# Summary of calculated minimum direct gaps in crystals of space group Immm

Here we summarize HSE06@PBE calculations in GPAW of the minimum direct gaps for 13 crystals of space group Immm. The structures used here come from an earlier relaxation with PBEsol. Only the mean atomic mass is not a calculated result. It is obtained from the chemical formula.

```json
[
  {"crystal": "K2PtS2", "mean atomic mass (u)": 67.5, "minimum direct gap (eV)": 3.08},
  {"crystal": "Li2PdO2", "mean atomic mass (u)": 30.5, "minimum direct gap (eV)": 3.69},
  {"crystal": "Rb2PtS2", "mean atomic mass (u)": 86.0, "minimum direct gap (eV)": 3.01},
  {"crystal": "Li5BrCl4", "mean atomic mass (u)": 25.6, "minimum direct gap (eV)": 6.86},
  {"crystal": "K2PdSe2", "mean atomic mass (u)": 68.5, "minimum direct gap (eV)": 2.38},
  {"crystal": "Ca2ZnF6", "mean atomic mass (u)": 28.8, "minimum direct gap (eV)": 7.73},
  {"crystal": "Rb2PtSe2", "mean atomic mass (u)": 104.8, "minimum direct gap (eV)": 2.68},
  {"crystal": "Pb5SeS4", "mean atomic mass (u)": 124.3, "minimum direct gap (eV)": 0.61},
  {"crystal": "K5Br2Cl3", "mean atomic mass (u)": 46.2, "minimum direct gap (eV)": 5.82},
  {"crystal": "K3Na2Cl5", "mean atomic mass (u)": 34.1, "minimum direct gap (eV)": 6.41},
  {"crystal": "Rb2PtTe2", "mean atomic mass (u)": 124.2, "minimum direct gap (eV)": 2.28},
  {"crystal": "Hf3SnO8", "mean atomic mass (u)": 65.2, "minimum direct gap (eV)": 4.56},
  {"crystal": "K4NaCl5", "mean atomic mass (u)": 35.7, "minimum direct gap (eV)": 6.41}
]
```

The minimum direct gap spans from 0.61 eV for Pb5SeS4 to 7.73 eV for Ca2ZnF6. On the whole, a higher mean atomic mass goes with a smaller minimum direct gap, but not in every case. Compare K5Br2Cl3 and Li2PdO2. The mean atomic mass is higher for K5Br2Cl3 (46.2 u against 30.5 u), but the minimum direct gap of K5Br2Cl3 is larger (5.82 eV against 3.69 eV), contrary to the trend.